For 6 crystals that contain barium, the table reports mean nearest-neighbour distance, formation energy and band gap as obtained from calculations with PBE+D4. These calculations were carried out in VASP 6.6.1. Unlike the other columns, the mean atomic mass comes from the formula alone.

```
crystal   structure  mean nearest-neighbour distance (Å)  formation energy (eV/atom)  mean atomic mass (u)  band gap (eV)
Ba4Te3Se      Pm-3m                                 3.45                     -1.8363                   126           1.65
Ba2ZnN2      I4/mmm                                 2.15                     -0.5696                    74           0.49
Ba2CaN2      I4/mmm                                 2.46                     -0.4000                    69           0.00
BaLaBi       I4/mmm                                 3.53                     -0.7299                   162           0.00
Ba4TeSe3      Pm-3m                                 3.35                     -1.9793                   114           1.83
Ba2BeN2      I4/mmm                                 2.00                     -0.8183                    62           0.83
```

Crystals with a higher formation energy tend to have a smaller band gap. A counterexample is found in Ba2ZnN2 and BaLaBi. With -0.5696 eV/atom against -0.7299 eV/atom, Ba2ZnN2 has the higher formation energy. With 0.49 eV against 0.00 eV, its band gap is still larger than that of BaLaBi. Of the crystals listed, Ba2CaN2 has the highest formation energy, at -0.4000 eV/atom. The lowest formation energy belongs to Ba4TeSe3, at -1.9793 eV/atom. A mean formation energy of -0.5960 eV/atom is found for the 3 crystals that contain nitrogen. The other crystals give a mean of -1.5152 eV/atom.